## Data for films that contain nickel: calculated work function and density of states near the Fermi level

Listed here are 16 films that contain nickel with their work function and density of states near the Fermi level. These are calculated values, obtained with LDA in CP2K, not measurements. Before these calculations, the structures had been relaxed with another method, r2SCAN.

| crystal | crystal structure | film | work function (eV) | DOS within 0.2 eV of the Fermi level (states/eV per atom) |
|---|---|---|---|---|
| Co2NiSi6(100) | I4/mmm | 7.5 Å | 5.2 | 0.55 |
| LaNiSi2(001) | Cmcm | 4.1 Å | 3.8 | 0.79 |
| Ti2Ni2SiGe(010) | P2_1/m | 3.7 Å | 4.6 | 0.88 |
| Ni2SiGe(001) | P2_1/m | 5.7 Å | 4.3 | 0.55 |
| InNi(110) | CsCl type | 6.6 Å | 4.7 | 0.66 |
| Ni2Cu7(10-10) | P-31m | 11.2 Å | 4.8 | 0.66 |
| NiSbS(001) | P2_13 | 8.8 Å | 4.8 | 0.46 |
| In2Ni3Sb2(001) | C2/m | 9.9 Å | 4.1 | 0.46 |
| CoNiGe2(010) | Pmc2_1 | 11.7 Å | 4.5 | 0.39 |
| Ni3Si(311) | Cu3Au type | 6.3 Å | 4.9 | 0.94 |
| CaNiGe(100) | P4/nmm | 10.3 Å | 3.3 | 0.81 |
| YAl3Ni(010) | Pnma | 4.0 Å | 3.9 | 0.95 |
| NiCuSb2(11-20) | P-3m1 | 8.1 Å | 4.8 | 0.43 |
| InNi3Bi(11-20) | P-6m2 | 8.5 Å | 4.6 | 0.72 |
| CoNiSiGe(110) | Pmm2 | 4.4 Å | 5.0 | 0.96 |
| NiSb2(010) | Pnnm | 15.7 Å | 4.6 | 0.49 |

For these crystals the work function and the density of states near the Fermi level appear unrelated, at least in any way that is clear from the table.